Crystals that contain thallium: effective electron mass and mean nearest-neighbour distance

A table of 14 crystals that contain thallium is given below, with the effective electron mass and mean nearest-neighbour distance of each. These quantities were computed with PBE, and the unnamed code was used for the calculations.

| crystal | structure | electron mass (mₑ) | mean nearest-neighbour distance (Å) |
|---|---|---|---|
| Ba2NaTlI6 | P4/mmm | 0.67 | 3.6351 |
| Cs2TlPb3I9 | P-3m1 | 0.19 | 3.3987 |
| TlPbI3 | Cmcm | 0.37 | 3.3093 |
| In2Tl2IBr2Cl | P4mm | 0.20 | 3.2668 |
| Cs2InTlCl6 | R3m | 0.20 | 2.8806 |
| Tl3AsSe3 | R3m | 0.37 | 2.7557 |
| Tl2SnCl6 | Fm-3m | 0.55 | 2.7286 |
| CsTlPtBr3Cl3 | R3m | 0.74 | 2.6697 |
| Y3ZnTlP4 | P-43m | 0.68 | 2.6402 |
| Cs2TlMoF6 | Fm-3m | 0.60 | 2.4012 |
| YTlO3 | R32 | 0.26 | 2.2452 |
| ScZnTlO4 | R3m | 0.22 | 2.0711 |
| GaTlF4 | I-4m2 | 0.61 | 1.9979 |
| ZnAlTlO4 | R3m | 0.20 | 1.9787 |

The smallest effective electron mass in this set, 0.19 mₑ, belongs to Cs2TlPb3I9, and the largest effective electron mass, 0.74 mₑ, belongs to CsTlPtBr3Cl3. No clear relation between effective electron mass and mean nearest-neighbour distance can be seen in this table. If Ba2NaTlI6 is compared with Y3ZnTlP4, almost equal values of effective electron mass are found, 0.67 mₑ and 0.68 mₑ. The mean nearest-neighbour distance is clearly different, though: 3.6351 Å and 2.6402 Å.

Calculations like these are not able to show that every one of these crystals can be made. A number of them exist only on paper.